Calculated with PBE in GPAW, the surface energy, ionisation energy and band gap of 10 films that contain gallium are listed here.

```
crystal,crystal structure,film,surface energy (J/m²),ionisation energy (eV),band gap (eV)
AlGaInAs3(100),Imm2,6.2 Å,0.60,5.00,0.30
Ga2InBiAs2(11-20),P3m1,8.6 Å,0.27,4.54,0.55
Al3Ga2InSb6(100),C2,13.3 Å,0.52,4.70,0.74
Ga2BiSb(110),I-42d,4.5 Å,0.31,4.62,0.79
Al2GaAsP2(010),Imm2,17.6 Å,0.91,5.32,1.02
Ga2SbAs(11-20),P3m1,8.4 Å,0.37,4.95,1.11
GaAs(11-20),wurtzite,10.1 Å,0.48,5.12,1.13
Ga3InAs4(010),Cm,4.1 Å,0.37,5.45,1.81
Ga2O3(100),C2/m,6.1 Å,0.56,7.17,1.98
ScGaO3(100),Pnma,10.8 Å,1.50,6.40,2.53
```

At the ends of the surface energy range stand Ga2InBiAs2(11-20), with 0.27 J/m², and ScGaO3(100), with 1.50 J/m². Crystals with a higher ionisation energy mostly have a higher surface energy as well. The tendency fails for Ga3InAs4(010) and AlGaInAs3(100): ionisation energy 5.45 eV against 5.00 eV, surface energy 0.37 J/m² against 0.60 J/m². The crystal with the higher ionisation energy, Ga3InAs4(010), has the lower surface energy.